### Outward shift of the neighbours and maximum shift of a host atom of point defects in crystals that contain lead

Listed here are 15 point defects in crystals that contain lead together with their outward shift of the neighbours and maximum shift of a host atom, each obtained from a PBEsol calculation in Quantum ESPRESSO 7.5.

| crystal | crystal structure | defect | mean outward shift of neighbours (Å) | max. shift of a host atom (Å) |
|---|---|---|---|---|
| WMoPb2O8 | I-4 | O vacancy (next to 1 W), cell of 23 atoms | -0.168 | 0.66 |
| Pb4TeSe2S | C2/m | Te-on-S antisite, cell of 32 atoms | 0.157 | 0.17 |
| Pb5TeS4 | I4/m | Te-on-S antisite, cell of 30 atoms | 0.151 | 0.20 |
| MgPbTeSe | R3m | Se vacancy, cell of 27 atoms | -0.019 | 0.35 |
| SnPbSeS | Pmm2 | Pb vacancy, cell of 31 atoms | -0.022 | 0.14 |
| Sc2SnPbO6 | R3 | Sc vacancy (site 2 of 2), cell of 29 atoms | 0.242 | 0.64 |
| Pb3SeS2 | P-3m1 | Pb-on-Se antisite, cell of 36 atoms | 0.074 | 0.08 |
| HfTiPb2O6 | P4mm | O vacancy (next to 1 Hf and 1 Ti), cell of 29 atoms | 0.082 | 0.24 |
| Sr3PbO | Pm-3m | O vacancy, cell of 39 atoms | 0.082 | 0.08 |
| SrCa6Pb | P4/mmm | Pb vacancy, cell of 31 atoms | 0.102 | 0.34 |
| PbHCl | P6_3/mmc | Cl vacancy, cell of 23 atoms | -0.081 | 0.23 |
| SnPbTeSe | R3m | Te vacancy, cell of 27 atoms | -0.149 | 0.38 |
| BaZr2PbO6 | Amm2 | O vacancy (6-fold site), cell of 29 atoms | 0.111 | 0.39 |
| Ba2TiPbO6 | Fm-3m | Ba vacancy, cell of 29 atoms | 0.073 | 0.11 |
| Si5PbC6 | P3m1 | Si-on-C antisite (site 2 of 6), cell of 36 atoms | 0.273 | 0.29 |

For the 4 crystals in the table that contain sulfur, the mean maximum shift of a host atom comes to 0.15 Å. The remaining crystals have a mean of 0.34 Å. For the crystals listed, the maximum shift of a host atom and the outward shift of the neighbours appear to be unrelated in any clear way.